We calculated the density of states near the Fermi level and formation energy of 11 crystals of space group C2/m with r2SCAN, using GPAW. The results are shown in the table below. The mean atomic mass is given for reference. It follows from the formula and is not something the calculations produce.

| crystal | DOS within 0.2 eV of the Fermi level (states/eV per atom) | mean atomic mass (u) | formation energy (eV/atom) |
|---|---|---|---|
| Zr3HfC4 | 0.1 | 62.53 | -1.09 |
| Hf4ZnPt | 0.6 | 162.40 | -0.51 |
| Ta3Mo4 | 0.5 | 132.38 | -0.18 |
| CdHg4Te3Se2 | 0.4 | 145.55 | -0.18 |
| VWSi4 | 0.3 | 57.85 | -0.35 |
| MgAlMo4 | 0.7 | 72.51 | 0.07 |
| AgAu3Pd2 | 0.3 | 151.94 | -0.09 |
| Cd3Os4Si3 | 0.7 | 118.24 | 0.08 |
| Ta2W2Mo3 | 0.4 | 145.35 | -0.10 |
| TaNbC2 | 0.3 | 74.47 | -0.72 |
| Ti2Mo3 | 1.0 | 76.72 | -0.07 |

The density of states near the Fermi level spans a range from 0.1 states/eV per atom for Zr3HfC4 up to 1.0 states/eV per atom for Ti2Mo3. These are the lowest and highest values in the table. Comparing any two crystals in the table, the one with the higher density of states near the Fermi level will usually have the higher formation energy too. This is a general pattern rather than a rule without exceptions. Hf4ZnPt does not follow this pattern. Its density of states near the Fermi level of 0.6 states/eV per atom is higher than the 0.3 states/eV per atom of AgAu3Pd2, yet its formation energy, -0.51 eV/atom, is lower than that of AgAu3Pd2 (-0.09 eV/atom). It helps to compare groups. Among the 4 crystals that contain molybdenum, the density of states near the Fermi level averages 0.7 states/eV per atom, whereas the remaining crystals average 0.4 states/eV per atom.